# Results for crystals of space group Pmm2 that contain selenium: formation energy, band gap and bulk modulus

For 8 crystals of space group Pmm2 that contain selenium, the formation energy, band gap and bulk modulus were computed at the PBEsol level with Quantum ESPRESSO. The table gives the results.

```
crystal    formation energy (eV/atom)  band gap (eV)  bulk modulus (GPa)
BeCdSeS                        -0.690           1.48                69.6
MgMnTeSe                       -0.525           0.55                45.6
CdHgTeSe                       -0.294           0.00                46.2
Cd4Te3Se                       -0.407           0.44                44.6
Zn4TeSe2S                      -0.612           0.90                64.0
Zn4TeSeS2                      -0.637           1.10                67.3
Zn4Te3Se                       -0.445           1.00                54.1
MgZn5Se6                       -0.748           1.40                62.7
```

At the top of the bulk modulus range stands BeCdSeS with 69.6 GPa. At the bottom stands Cd4Te3Se with 44.6 GPa. The table shows a tendency for the band gap to rise along with the bulk modulus. Compare CdHgTeSe and MgMnTeSe: the bulk modulus is 46.2 GPa for CdHgTeSe and 45.6 GPa for MgMnTeSe, while the band gap is 0.00 eV and 0.55 eV. Against the tendency, the band gap of CdHgTeSe is smaller. Among the 3 crystals that contain sulfur, the bulk modulus averages 67.0 GPa. Outside this group the average is 50.6 GPa.